**Formation energy and density of states near the Fermi level in crystals of space group Pmmn, calculated values**

Below are 7 crystals of space group Pmmn. The columns give their formation energy and density of states near the Fermi level. These values come from r2SCAN calculations in GPAW. Mean atomic mass is taken from the formula. It is not part of the computed results.

```
crystal   formation energy (eV/atom)  mean atomic mass (u)  DOS within 0.2 eV of the Fermi level (states/eV per atom)
Ag3Sn                          0.019                 110.6                                                      0.251
Au3Pb                         −0.038                 199.5                                                      0.288
AlCu3                         −0.200                  54.4                                                      0.300
Ag2PdSn                       −0.165                 110.2                                                      0.346
ScTaInAs                      −0.390                 103.9                                                      0.442
VCu3                           0.157                  60.4                                                      0.494
TiAl2                         −0.208                  33.9                                                      0.632
```

Crystals with a higher mean atomic mass mostly have a lower density of states near the Fermi level. This is a tendency, not a strict rule. An exception: ScTaInAs has a mean atomic mass of 103.9 u, above the 54.4 u of AlCu3. Its density of states near the Fermi level, 0.442 states/eV per atom, is higher than the 0.300 states/eV per atom of AlCu3. The density of states near the Fermi level ranges from 0.251 states/eV per atom to 0.632 states/eV per atom. The low end is Ag3Sn. The high end is TiAl2.